The minimum direct gaps of 6 crystals that contain lutetium were obtained from WC calculations run in Elk, and the results are tabulated here. Structural relaxation had been done beforehand with PBEsol. No calculation was needed for the mean atomic mass, which followed from the formula.

```
crystal     structure  minimum direct gap (eV)  mean atomic mass (u)
LuYO3            P3m1                    4.298                 62.37
LaLuO3           P3m1                    4.330                 72.38
Lu2O3           P-3m1                    3.788                 79.59
Lu2SeO2         P-3m1                    1.985                 92.18
LuNiSb   half-Heusler                    1.218                118.47
LuPdSb   half-Heusler                    0.663                134.38
```

In most cases, a higher mean atomic mass went with a smaller minimum direct gap. The tendency did not hold for LaLuO3 and LuYO3. LaLuO3 had a mean atomic mass of 72.38 u and a minimum direct gap of 4.330 eV, while LuYO3 had 62.37 u and 4.298 eV, so the higher mean atomic mass came with the larger minimum direct gap. The calculated minimum direct gap was largest for LaLuO3 (4.330 eV) and smallest for LuPdSb (0.663 eV).